## Calculated density of states near the Fermi level and substitution energy of point defects in crystals that contain lanthanum

All values in the table were calculated with PBE using Quantum ESPRESSO. They cover the density of states near the Fermi level and substitution energy of 9 point defects in crystals that contain lanthanum.

```
crystal	crystal structure	defect	DOS within 0.4 eV of the Fermi level (states/eV per atom)	substitution energy (eV)
LaAgPbSb	P4/nmm	Cd-doped, cell of 32 atoms	0.561	-0.166
Li4La2InTl	R-3m	Si-doped, cell of 32 atoms	0.348	-0.026
La3Y	P6_3/mmc	Ca-doped, cell of 24 atoms	1.760	0.116
LaRu2	cubic Laves	Pt-doped, cell of 24 atoms	1.344	-1.775
La2PN	R-3m	O-doped, +1% biaxial strain in the (0001) plane, cell of 28 atoms	0.136	-3.631
La2Mg17	P6_3/mmc	In-doped, cell of 38 atoms	0.454	-0.517
LaAl2Ge2	P-3m1	Si-doped, cell of 30 atoms	0.375	0.131
LaIn3	Cu3Au type	Ba-doped, cell of 32 atoms	0.489	1.036
LaB4C2	Amm2	Hf-doped, cell of 28 atoms	0.186	2.548
```

Substitution energy and density of states near the Fermi level show no consistent trend with respect to each other here. Of all entries, the density of states near the Fermi level is highest for Ca-doped La3Y, at 1.760 states/eV per atom, and lowest for O-doped La2PN, at 0.136 states/eV per atom. Charge state: neutral. Reservoir for exchanged atoms: the pure elements.